Single layers: ionisation energy, electron affinity and net spin moment per atom

Values for ionisation energy, electron affinity and net spin moment per atom of 11 single layers come from r2SCAN+rVV10 calculations run in VASP. The crystal structures used here were relaxed with rev-vdW-DF2 first.

| crystal | ionisation energy (eV) | electron affinity (eV) | net moment per atom (μB) |
|---|---|---|---|
| NiH2O2 | 2.877 | 1.1 | 0.40 |
| MnCdCl4 | 6.975 | 3.8 | 0.83 |
| MnSnP2S6 | 5.773 | 4.1 | 0.50 |
| CrSiTe3 | 5.175 | 4.4 | 0.60 |
| CrBr3 | 6.966 | 4.8 | 0.75 |
| CrClO | 6.443 | 4.9 | 1.00 |
| MnPSe3 | 5.089 | 5.0 | 1.00 |
| Ni2BrCl3 | 6.930 | 5.0 | 0.67 |
| Ag2ReCl6 | 6.711 | 5.3 | 0.33 |
| VClO | 5.610 | 5.4 | 0.67 |
| VS2 | 6.278 | 5.8 | 0.33 |

Sorting by the net spin moment per atom does not sort the ionisation energy in any clear way.